### Computed density and mean nearest-neighbour distance of crystals of two elements

This entry records density and mean nearest-neighbour distance of 11 crystals of two elements. The values were calculated with PBE+D2, using Quantum ESPRESSO 7.5. The mean atomic mass was not calculated but followed from the formula.

| crystal | structure | density (g/cm³) | mean nearest-neighbour distance (Å) | mean atomic mass (u) |
|---|---|---|---|---|
| TiO2 | Fd-3m | 1.8 | 1.814 | 26.6 |
| BP | zinc blende | 3.0 | 1.955 | 20.9 |
| SrH2 | fluorite | 3.0 | 2.515 | 29.9 |
| SiC | zinc blende | 3.2 | 1.885 | 20.0 |
| MnCl2 | fluorite | 3.3 | 2.747 | 41.9 |
| ZrSi | Pnma | 5.7 | 2.586 | 59.7 |
| MoSi2 | P6/mmm | 6.2 | 2.508 | 50.7 |
| MoSi2 | P6_222 | 6.4 | 2.555 | 50.7 |
| MoN | P6_3mc | 9.3 | 2.132 | 55.0 |
| NbMo | CsCl type | 9.3 | 2.796 | 94.4 |
| FePd | WC type | 10.0 | 2.646 | 81.1 |

On the whole, a higher density went with a higher mean atomic mass in this table. The comparison of SiC with TiO2 ran the other way. With 3.2 g/cm³ against 1.8 g/cm³, SiC had the higher density, yet its mean atomic mass of 20.0 u was lower than the 26.6 u of TiO2. Although the atoms of TiO2 were heavier on average than those of SiC, TiO2 was the less dense of the two, because its atoms took up more room (24.5 Å³ per atom against 10.3 Å³). Since density is the mean atomic mass divided by the volume per atom, this accounts for the difference. MoSi2 (P6_222) and ZrSi were a further exception: MoSi2 (P6_222) had the higher density (6.4 g/cm³ against 5.7 g/cm³), yet its mean atomic mass was lower than that of ZrSi (50.7 u against 59.7 u). Volume per atom explains why ZrSi was less dense than MoSi2 (P6_222) even with heavier atoms. Each atom of ZrSi occupied 17.3 Å³, each atom of MoSi2 (P6_222) only 13.2 Å³, and density is the mean atomic mass divided by the volume per atom. The 4 crystals that contain molybdenum had a mean density of 7.8 g/cm³, the others one of 4.3 g/cm³. Of the crystals listed, FePd had the highest density, 10.0 g/cm³, and TiO2 the lowest density, 1.8 g/cm³.